## Table of density, band gap and volume per atom for crystals of space group P2_1/m that contain iodine

For 6 crystals of space group P2_1/m that contain iodine, the density, band gap and volume per atom were calculated with PBE+D3(BJ) using GPAW, and the results are collected below. Mean atomic masses follow directly from the formulas and are not calculation results.

```
crystal	density (g/cm³)	band gap (eV)	mean atomic mass (u)	volume per atom (Å³)
MgHgI4	5.09	1.7	122	39.839
BiSbSe2I2	6.55	1.3	124	31.366
SbSI	4.92	1.3	94	31.594
LiAlI4	4.08	1.5	90	36.739
MgCdI4	4.49	2.4	107	39.734
CuAgI2	6.33	1.1	106	27.879
```

- The volume per atom is largest for MgHgI4, at 39.839 Å³, and smallest for CuAgI2, at 27.879 Å³.
- In most cases, the larger the band gap, the larger the volume per atom.
- MgCdI4 runs against this trend: its band gap is larger than that of MgHgI4 (2.4 eV against 1.7 eV), yet its volume per atom is smaller (39.734 Å³ against 39.839 Å³).